### Calculated maximum zone-centre phonon frequency without LO shift and volume per atom of crystals that contain gallium

Using SevenNet with SevenNet-0, we computed the maximum zone-centre phonon frequency without LO shift and volume per atom of 15 crystals that contain gallium, and the table reports the results.

\begin{tabular}{lrr}
\hline
crystal & max. phonon at Γ, no LO shift (cm⁻¹) & volume per atom (Å³) \\
\hline
Ga4N3F3 (C2) & 677.85 & 11.100 \\
GaAuSn2O6 (R3) & 591.93 & 12.516 \\
GaCuSn2O6 (R3) & 603.53 & 11.824 \\
ScAlGaN3 (I4mm) & 708.81 & 10.010 \\
AlGaInSb3 (P3m1) & 276.40 & 32.203 \\
La2Sc4GaInN8 (Cmmm) & 657.39 & 13.246 \\
TiGa (P4/mmm) & 205.36 & 15.706 \\
ScGaInAs3 (P3m1) & 256.37 & 27.364 \\
V3Ga3N8 (P-6) & 823.11 & 13.536 \\
AlGaInN3 (P3m1) & 709.32 & 12.758 \\
K2GaAuI6 (P4/mmm) & 118.17 & 39.561 \\
Al2GaSb2As (P3m1) & 314.55 & 27.750 \\
GaBSb2 (C2/m) & 423.39 & 20.479 \\
Zr6Ga2Ag (P-62m) & 171.33 & 21.211 \\
ScGaInN3 (P3m1) & 547.22 & 11.546 \\
\hline
\end{tabular}

A larger volume per atom is mostly accompanied by a lower maximum zone-centre phonon frequency without LO shift in this set, though not in every case. An example that departs from the trend is V3Ga3N8. Its volume per atom of 13.536 Å³ lies above the 11.546 Å³ of ScGaInN3, yet its maximum zone-centre phonon frequency without LO shift is higher: 823.11 cm⁻¹ against 547.22 cm⁻¹. Taking only the 6 crystals that contain nitrogen, the mean maximum zone-centre phonon frequency without LO shift comes to 687.28 cm⁻¹. Over all other entries it is 329.00 cm⁻¹.